Overview of crystals of two elements with calculated band gaps

We calculate the band gaps of 11 crystals of two elements with BLYP+D3(BJ), using VASP, and collect the values in the table below. The formula alone fixes the mean atomic mass, so this column is not a calculated result.

| crystal | mean atomic mass (u) | band gap (eV) |
|---|---|---|
| TiTe2 (CdI2 type) | 101.0 | 0.00 |
| Ti3Si (Fm-3m) | 42.9 | 0.00 |
| NbP (I4_1md) | 61.9 | 0.03 |
| CuI (zinc blende) | 95.2 | 1.35 |
| BAs (zinc blende) | 42.9 | 1.41 |
| BP (zinc blende) | 20.9 | 1.51 |
| ZnS (P6_3mc) | 48.7 | 2.18 |
| ZnS (wurtzite) | 48.7 | 2.26 |
| BeS (zinc blende) | 20.5 | 3.34 |
| PbF2 (fluorite) | 81.7 | 4.49 |
| KBr (rock salt) | 59.5 | 4.59 |

Across these crystals, knowing the mean atomic mass tells little about the band gap.